We ran PBE+U calculations in VASP 6.6.1 on 7 crystals of four elements, and what you see in the table are the resulting maximum atomic spin moment, volume per atom and formation energy. You get the mean atomic mass straight from the formula, so it isn't a calculated result. Whether all of these crystals can be made is a separate question that calculations of this kind do not answer, since some exist only on paper.

| crystal | structure | max. spin moment of an atom (μB) | volume per atom (Å³) | formation energy (eV/atom) | mean atomic mass (u) |
|---|---|---|---|---|---|
| K2NaNi2O4 | C2/c | 1.7 | 17.1 | -1.319 | 31.40 |
| K3Na11Co2O9 | P3 | 2.6 | 15.9 | -1.403 | 25.28 |
| RbCoAs3O9 | P1 | 2.8 | 16.1 | -1.711 | 36.65 |
| KCoGeO4 | Pna2_1 | 3.0 | 16.4 | -1.836 | 33.52 |
| Li2MnSbO4 | Pmn2_1 | 4.5 | 12.9 | -1.978 | 31.82 |
| NaNbFeO4 | P4_322 | 3.7 | 12.8 | -2.420 | 33.68 |
| K3ZnFe2F9 | P4/mmm | 3.8 | 14.5 | -2.812 | 31.02 |

A crystal with a higher formation energy here usually has a smaller maximum atomic spin moment, though it isn't a strict rule. Against the trend, Li2MnSbO4 has a higher formation energy than NaNbFeO4, -1.978 eV/atom against -2.420 eV/atom, and a maximum atomic spin moment that is larger, 4.5 μB against 3.7 μB. Among these crystals, Li2MnSbO4 has the largest maximum atomic spin moment, 4.5 μB, while K2NaNi2O4 has the smallest, 1.7 μB. Averaged over the 4 crystals that contain potassium, the maximum atomic spin moment is 2.8 μB, while the others come to 3.7 μB.